Using PBEsol in GPAW, we calculated the densities of states near the Fermi level of 11 crystals of space group Pmmm, and the results are collected in the table below. The crystal structures had already been relaxed with r2SCAN before these calculations were made. The mean atomic mass is given by the formula of each crystal, not by the calculations.

| crystal | mean atomic mass (u) | DOS within 0.2 eV of the Fermi level (states/eV per atom) |
|---|---|---|
| Ta3As5 | 114.7 | 0.55 |
| AlCuRuW | 93.9 | 0.48 |
| Ta3Al5 | 84.7 | 0.50 |
| Ti2VWSi4 | 55.4 | 0.55 |
| Ti2TaVSi4 | 55.0 | 0.54 |
| ZrNb3C4 | 52.2 | 0.37 |
| Ti2VMoSi4 | 44.4 | 0.61 |
| Ti2NbVSi4 | 44.0 | 0.55 |
| ZrTi2VSi4 | 43.8 | 0.59 |
| TiVSi2 | 38.7 | 0.71 |
| Ti3Al5 | 34.8 | 0.59 |

- Where the mean atomic mass is higher, the density of states near the Fermi level is usually lower.
- The trend is not without exceptions. The mean atomic mass of Ta3As5 is higher than that of ZrNb3C4, 114.7 u compared with 52.2 u, but the density of states near the Fermi level of Ta3As5 is higher: 0.55 states/eV per atom against 0.37 states/eV per atom.
- The density of states near the Fermi level spans the range from 0.37 states/eV per atom for ZrNb3C4 to 0.71 states/eV per atom for TiVSi2.
- The 7 crystals that contain titanium have a mean density of states near the Fermi level of 0.59 states/eV per atom, against 0.47 states/eV per atom for the rest.